## Band gap and minimum optical phonon frequency of crystals that contain hafnium

For each of 14 crystals that contain hafnium, the table gives band gap and minimum optical phonon frequency. These are PBEsol results obtained with CP2K.

```
crystal      structure  band gap (eV)  min. optical phonon at Γ (cm⁻¹)
HfNbCr2Mo4      P4/mmm           0.00                            118.5
HfMoN2           P-6m2           0.00                            117.6
HfSiSe          P4/nmm           0.00                             93.1
HfTi2CN2          P3m1           0.00                            146.6
HfAlPd2        Heusler           0.00                             77.9
HfAu2Sn        Heusler           0.00                             80.5
ZrHfSi2         P4/mmm           0.00                             93.6
HfSnSe2S2           C2           0.78                             33.6
Hf4PdPt3Ge4      P-43m           0.98                            100.7
HfPbSO2         P4/mmm           1.32                            -99.1
HfSn3O8            R-3           1.50                           -107.1
ZrHfPb2O6         P4mm           2.19                            -55.7
HfTi2O6           C222           3.70                            -37.9
HfO2          P4_2/mnm           3.97                            -77.6
```

In most cases, the higher the minimum optical phonon frequency, the smaller the band gap. Hf4PdPt3Ge4 and HfAlPd2 depart from this. The minimum optical phonon frequency of Hf4PdPt3Ge4 is higher (100.7 cm⁻¹ against 77.9 cm⁻¹), but its band gap is larger (0.98 eV against 0.00 eV). Mean minimum optical phonon frequency: -75.5 cm⁻¹ for the 5 crystals that contain oxygen, 95.8 cm⁻¹ for the rest. The minimum optical phonon frequency of HfTi2CN2, 146.6 cm⁻¹, is the highest in the table. That of HfSn3O8, -107.1 cm⁻¹, is the lowest.

Where the table gives a negative phonon frequency, that frequency is imaginary, and the structure is not stable in this configuration.